For 7 crystals that contain beryllium, the table gives the band gap and effective hole mass, as calculated with LDA in FLEUR MaX-R8.1. All structures were first relaxed with PBEsol. Mean atomic mass: taken from the formula, not from the calculations.

| crystal | structure | mean atomic mass (u) | band gap (eV) | hole mass (mₑ) |
|---|---|---|---|---|
| BaBeTe2 | R-3m | 100 | 0.6 | 0.19 |
| LiBeSb | P4/nmm | 46 | 0.7 | 0.23 |
| BeCdSeS | P3m1 | 58 | 1.7 | 0.43 |
| BeCdSeS | R3m | 58 | 1.7 | 0.37 |
| Zn3BeS4 | P3m1 | 42 | 2.5 | 0.48 |
| Zn2BeS3 | P3m1 | 39 | 2.6 | 0.42 |
| ZnBeS2 | R3m | 35 | 2.6 | 0.46 |

In most cases, the crystal with the larger band gap also has the larger effective hole mass. Counterexample: Zn2BeS3 and Zn3BeS4. Band gap: 2.6 eV and 2.5 eV. Effective hole mass: 0.42 mₑ and 0.48 mₑ. So Zn2BeS3 has the larger band gap and yet the smaller effective hole mass. The 3 crystals that contain zinc have a mean effective hole mass of 0.45 mₑ, the others one of 0.30 mₑ. Effective hole mass: maximum 0.48 mₑ (Zn3BeS4), minimum 0.19 mₑ (BaBeTe2).